### Volume per atom and density for crystals of space group P4_32_12

Below are the volume per atom and density of 9 crystals of space group P4_32_12. These were computed, not measured. We used PBE as run in the unnamed code. The mean atomic mass in the table followed directly from each formula.

```
crystal	volume per atom (Å³)	mean atomic mass (u)	density (g/cm³)
C	5.6	12	3.54
CO2	7.8	15	3.12
LiF	10.2	13	2.11
SiO2	15.3	20	2.18
BAs	16.6	43	4.28
BeS	16.9	21	2.02
GaP	20.5	50	4.07
Ge	21.5	73	5.60
In	28.3	115	6.74
```

The density ranged from 2.02 g/cm³ for BeS to 6.74 g/cm³ for In. A higher density generally went with a higher mean atomic mass. This was a tendency, not a strict rule.

An exception appeared with C. Its density of 3.54 g/cm³ exceeded the 2.02 g/cm³ of BeS. Its mean atomic mass of 12 u was nonetheless lower than that of BeS, which was 21 u. More room per atom made BeS the less dense crystal. Its volume per atom was 16.9 Å³, against 5.6 Å³ for C. The heavier atoms of BeS did not outweigh this. Density is mean atomic mass over volume per atom. Measured volumes are usually slightly smaller than those from PBE. Densities from PBE are accordingly slightly low.